The following values of density and Grüneisen parameter for 19 crystals that contain tin are calculated, not measured. The calculations used PET-OMAD-S as implemented in UPET.

```
crystal        structure  density (g/cm³)  Grüneisen parameter at 300 K
Mg4GeSn           P4/mmm            3.404                           1.5
SnSO               P2_13            5.925                           1.1
Li2AgSn            F-43m            5.871                           1.6
HfTiNi2Sn2         P-4m2            9.115                           1.7
Ge3Sn              P-4m2            5.451                           0.7
ScNi2Sn          Heusler            7.935                           2.2
ScAgSn      half-Heusler            6.809                           1.7
HfSn3O8             Immm            7.484                           0.8
Si2SnPbO8           Cmmm            6.807                           1.1
ZnPt6Sn            Fm-3m           18.430                           3.2
CaSnB2O6             R-3            4.177                           0.9
Si3SnO8             Cmmm            5.161                           1.3
HfNi2Sn          Heusler           11.544                           2.5
LuPd2Sn          Heusler           11.590                           3.0
ScPd2Sn          Heusler            9.150                           2.8
AuPdSn            I4/mmm           12.667                           2.6
MgAuSn      half-Heusler            8.567                           2.1
Sc6InSnB2          Fm-3m            4.433                           1.1
LuNi2Sn          Heusler           10.834                           2.5
```

Crystals with a larger Grüneisen parameter generally have a higher density as well, though not without exception. The tendency does not hold for Mg4GeSn and HfSn3O8. Although Mg4GeSn has a larger Grüneisen parameter (1.5, against 0.8 for HfSn3O8), its density of 3.404 g/cm³ is lower than the 7.484 g/cm³ of HfSn3O8. These calculations say nothing about whether every crystal listed can be made, and some of them exist only on paper.